Notes on minimum direct gap and effective electron mass in crystals that contain tantalum

The table lists minimum direct gap and effective electron mass for 10 crystals that contain tantalum, all calculated with LDA in SIESTA 5.4.2. Geometries: taken from a prior relaxation with PBEsol.

```
crystal     structure  minimum direct gap (eV)  electron mass (mₑ)
K2TaSbO6       P4/mmm                      1.1                0.21
Cs3TaNb2O9       Cmmm                      1.4                0.38
Li3TaNb2O9       Cmmm                      1.9                0.39
K2TaNbO6         Amm2                      2.1                0.43
Na2TaNbO6          Pm                      2.2                0.43
TaAgO3           R-3c                      1.8                0.44
Mg2ScTaO6        Pmm2                      2.5                0.48
MgTa2O6          Cmmm                      2.4                0.92
Y2TaNbO8         Pnc2                      3.0                1.06
ScTaO4           P2_1                      3.1                1.89
```

- In crystals whose minimum direct gap is larger, the effective electron mass is mostly larger.
- The trend fails for K2TaNbO6 and TaAgO3. Although the minimum direct gap of K2TaNbO6 is larger (2.1 eV, against 1.8 eV), its effective electron mass is smaller, at 0.43 mₑ against 0.44 mₑ.
- The largest minimum direct gap in the table is that of ScTaO4 (3.1 eV), the smallest that of K2TaSbO6 (1.1 eV).